# Point defects in crystals that contain titanium: change in volume per atom and density of states near the Fermi level

Consider 14 point defects in crystals that contain titanium. For each of them, change in volume per atom and density of states near the Fermi level were calculated with PBEsol, using VASP, and the results are collected in the table.

| crystal | crystal structure | defect | change in volume (%) | DOS within 0.4 eV of the Fermi level (states/eV per atom) |
|---|---|---|---|---|
| TiAlCo4 | F-43m | In-doped, cell of 24 atoms | 2.16 | 1.272 |
| TiSi | Cmmm | 25% Hf | 5.96 | 0.611 |
| Ti2MnCo | Heusler | V-doped, cell of 32 atoms | -0.54 | 0.605 |
| Ti2CuAu | P4mm | 6.25% Zr | 1.32 | 0.594 |
| Ti4AlSi3 | I4/mmm | 25% Ta | 2.20 | 0.568 |
| Ti5NbRu6 | I4/mmm | 10% Hf | 1.28 | 0.547 |
| Ti2PbC | P6_3/mmc | Mg-doped, cell of 32 atoms | 0.84 | 0.472 |
| HfTi3Si4 | Pm | 12.5% Al | 1.57 | 0.440 |
| TiNbSi4 | C2/m | 25% W | -0.59 | 0.430 |
| ZrTi3NbN5 | I4mm | 20% S | 13.56 | 0.407 |
| TiWBSe | P-6m2 | S-doped, cell of 32 atoms | -0.86 | 0.398 |
| ZrTiSi4 | F222 | Al-doped, cell of 36 atoms | 0.69 | 0.380 |
| TiNbGe4 | F222 | 16.7% Ta | 0.02 | 0.355 |
| HfTiV2O8 | Pm | 12.5% Cl | 4.15 | 0.248 |

Of all entries, In-doped TiAlCo4 shows the highest density of states near the Fermi level (1.272 states/eV per atom), while HfTiV2O8 with 12.5% Cl shows the lowest (0.248 states/eV per atom). No clear connection between change in volume per atom and density of states near the Fermi level can be read from these values. Similar change in volume per atom does not guarantee similar density of states near the Fermi level, as In-doped TiAlCo4 (2.16 %, 1.272 states/eV per atom) and Ti4AlSi3 with 25% Ta (2.20 %, 0.568 states/eV per atom) show.